The table below gives calculated outward shift of the neighbours and maximum gap near the Fermi level for 10 point defects in crystals that contain yttrium, obtained with r2SCAN+rVV10 as implemented in the unnamed code.

| crystal | crystal structure | defect | mean outward shift of neighbours (Å) | max. gap near the Fermi level (eV) |
|---|---|---|---|---|
| YTaPb2O6 | Amm2 | Pb vacancy, cell of 29 atoms | 0.4 | 2.6 |
| La3YO6 | P3m1 | La vacancy (site 1 of 3), cell of 39 atoms | 0.4 | 3.3 |
| LaY3O6 | P3m1 | Y vacancy (site 2 of 3), cell of 29 atoms | 0.2 | 4.2 |
| Y2Mn2O7 | Fd-3m | Mn vacancy, cell of 43 atoms | 0.1 | 1.1 |
| Y3Sc4InN8 | Pmmm | N vacancy (next to 4 Sc and 2 Y), cell of 31 atoms | 0.1 | 0.4 |
| YScInN3 | P3m1 | In-on-Sc antisite (site 1 of 2), cell of 36 atoms | 0.1 | 1.5 |
| Y2CS | R-3m | S vacancy, cell of 27 atoms | 0.0 | 0.4 |
| YTaO4 | P2/c | O vacancy (4-fold site), cell of 23 atoms | 0.0 | 2.4 |
| Y2ScAlO6 | R3 | Sc-on-Y antisite (site 2 of 2), cell of 40 atoms | -0.1 | 5.0 |
| YNbO4 | C2/c | O vacancy (3-fold site), cell of 23 atoms | -0.1 | 2.9 |

The 7 crystals that contain oxygen have a mean maximum gap near the Fermi level of 3.1 eV. For the remaining entries the mean is 0.8 eV. Within this table, outward shift of the neighbours and maximum gap near the Fermi level show no clear relationship.